### Computed density and mean nearest-neighbour distance for crystals that contain silicon

Below are 8 crystals that contain silicon. The columns give their density and mean nearest-neighbour distance. These values come from SevenNet-l3i5 calculations in SevenNet 0.13.0. The column for mean atomic mass needs no calculation. It follows directly from the formula.

| crystal | mean atomic mass (u) | density (g/cm³) | mean nearest-neighbour distance (Å) |
|---|---|---|---|
| BaSiF6 (R-3m) | 34.9 | 4.2 | 1.86 |
| V2Co2SiGe (P-4m2) | 53.4 | 6.4 | 2.37 |
| Sr3Si2As4 (C2/c) | 68.7 | 4.1 | 2.63 |
| Mg2SiGeN4 (Pc) | 25.7 | 3.7 | 1.87 |
| SiO2 (C222_1) | 20.0 | 2.1 | 1.62 |
| Si5Pb3 (C222) | 95.3 | 7.0 | 2.67 |
| LaMnSi2 (Cmcm) | 62.5 | 5.6 | 2.57 |
| PtIrSi2 (Pmn2_1) | 110.9 | 12.3 | 2.42 |

The mean nearest-neighbour distance ranges from 1.62 Å to 2.67 Å. The low end is SiO2. The high end is Si5Pb3. Crystals with a higher mean atomic mass mostly have a larger mean nearest-neighbour distance as well. This is a tendency, not a strict rule. Compare PtIrSi2 with Sr3Si2As4. The mean atomic mass is higher for PtIrSi2, at 110.9 u against 68.7 u. The mean nearest-neighbour distance of PtIrSi2, 2.42 Å, is nevertheless smaller than that of Sr3Si2As4, 2.63 Å.